Using SIESTA with PBEsol+D3, we calculated the band gap, electron affinity and ionisation energy of 6 films with (10-10) faces. The table summarises these values.

| crystal | crystal structure | film | band gap (eV) | electron affinity (eV) | ionisation energy (eV) |
|---|---|---|---|---|---|
| Zn2TeSe(10-10) | – | 7 Å, Se at the surface | 2.150 | 3.65 | 5.80 |
| ZnTe(10-10) | – | 7 Å, Te at the surface | 1.942 | 3.29 | 5.24 |
| InN(10-10) | wurtzite | 9.3 Å | 0.466 | 4.74 | 5.21 |
| SiC(10-10) | P6_3mc | 10.7 Å, H-capped | 2.462 | 2.55 | 5.02 |
| InAs(10-10) | wurtzite | 3.7 Å | 1.510 | 3.46 | 4.97 |
| HgTe(10-10) | wurtzite | 16.0 Å | 0.693 | 4.25 | 4.95 |

The electron affinity ranges from 2.55 eV for SiC(10-10) up to 4.74 eV for InN(10-10). Crystals with a larger band gap mostly have a smaller electron affinity, although this is a tendency rather than a strict rule. An exception appears with Zn2TeSe(10-10) and ZnTe(10-10). The electron affinity of Zn2TeSe(10-10) is larger (3.65 eV, against 3.29 eV for ZnTe(10-10)), even though Zn2TeSe(10-10) has the larger band gap (2.150 eV, against 1.942 eV).